## Table of mean nearest-neighbour distance and formation energy for crystals that contain silicon

This table covers 12 crystals that contain silicon. Its columns give the mean nearest-neighbour distance and formation energy. The numbers come from PBEsol calculations run in VASP.

| crystal | structure | mean nearest-neighbour distance (Å) | formation energy (eV/atom) |
|---|---|---|---|
| MgZnSiO4 | Cm | 1.7370 | −2.3306 |
| MgCdSi4Sn2O12 | C2 | 1.7488 | −2.3693 |
| ZrSi2N4 | P2_1/m | 1.7828 | −1.2348 |
| Co3Ni5Si2Ge2 | P3m1 | 2.3185 | −0.4095 |
| Si18GeSn | Cm | 2.3604 | 0.0416 |
| HfNiSi4 | P2/c | 2.3758 | −0.3340 |
| V3CoNi3Si | Pm | 2.3784 | −0.2708 |
| Si3Ge5Pb2 | Imm2 | 2.4619 | 0.1703 |
| Si3Ge4Sn3 | R3m | 2.5000 | 0.1008 |
| ZrCuSi2 | P4/nmm | 2.5287 | −0.6131 |
| Ti2CdSi | Pmmm | 2.7196 | −0.3052 |
| SiPbSb2 | P3m1 | 2.7795 | 0.3230 |

Which crystal has the highest formation energy? The answer is SiPbSb2, with 0.3230 eV/atom. The lowest formation energy is found for MgCdSi4Sn2O12, with −2.3693 eV/atom. The formation energy and the mean nearest-neighbour distance tend to move together. Where the formation energy is higher, the mean nearest-neighbour distance is usually larger too. A few crystals may not follow this. Be careful with this trend. For Si18GeSn, the formation energy is 0.0416 eV/atom and the mean nearest-neighbour distance is 2.3604 Å. For ZrCuSi2, the formation energy is −0.6131 eV/atom and the mean nearest-neighbour distance is 2.5287 Å. Here the higher formation energy comes with a mean nearest-neighbour distance that is smaller. The table contains 4 crystals that contain germanium. For these, the mean formation energy comes to −0.0242 eV/atom. For all others it comes to −0.8919 eV/atom.